### Table of crystals that contain iodine with their computed density, band gap, volume per atom and formation energy

Each row is one of 16 crystals that contain iodine, and the columns give the density, band gap, volume per atom and formation energy. The numbers are calculated, using PBE as implemented in VASP 6.6.1. PBE usually gives volumes slightly larger than measured, and so densities slightly too low. One caution: from calculations like these we cannot tell whether all of these crystals can be made, and some of them exist only on paper.

```
crystal            structure  density (g/cm³)  band gap (eV)  volume per atom (Å³)  formation energy (eV/atom)
CsSnI3      cubic perovskite            4.192          0.502                  50.1                      -1.059
KSrI3                 P4/mbm            3.381          3.455                  49.8                      -1.700
BaI2                    Pnma            4.924          3.524                  44.0                      -1.944
K4I3Cl                 Pm-3m            2.732          4.028                  43.5                      -1.658
CsGeI3                P4/mbm            4.495          0.634                  43.3                      -0.944
CsMnI3              P6_3/mmc            4.464          1.840                  42.3                      -1.044
Cs2LiGaI6             P4/mmm            4.366          0.000                  42.0                      -1.091
CsGeI2Br                Fmmm            4.389          1.424                  40.8                      -0.979
Pb3As4P2I4              P3m1            4.686          0.000                  40.6                       0.129
K5I2N                 P4/mmm            2.512          0.000                  38.3                      -0.497
Tl3ICl2                P-6m2            5.936          2.111                  37.8                      -0.924
ZnTl2ICl3               P2_1            4.726          3.578                  35.5                      -1.029
Zn3Ge3P4I4              Imm2            4.640          0.000                  26.7                      -0.001
Ag3SI                  Pm-3m            6.447          0.639                  24.9                      -0.080
Ti2IN                  P-6m2            6.313          0.000                  15.6                      -0.476
LiPb2IO6               Fm-3m            8.110          2.311                  13.2                      -1.006
```

Roughly speaking, the crystals with the larger volume per atom are the ones with the lower formation energy, though there are exceptions. Pb3As4P2I4 and LiPb2IO6 go against the trend. Pb3As4P2I4 has the larger volume per atom of the two (40.6 Å³ versus 13.2 Å³), but its formation energy of 0.129 eV/atom is higher than the -1.006 eV/atom we get for LiPb2IO6.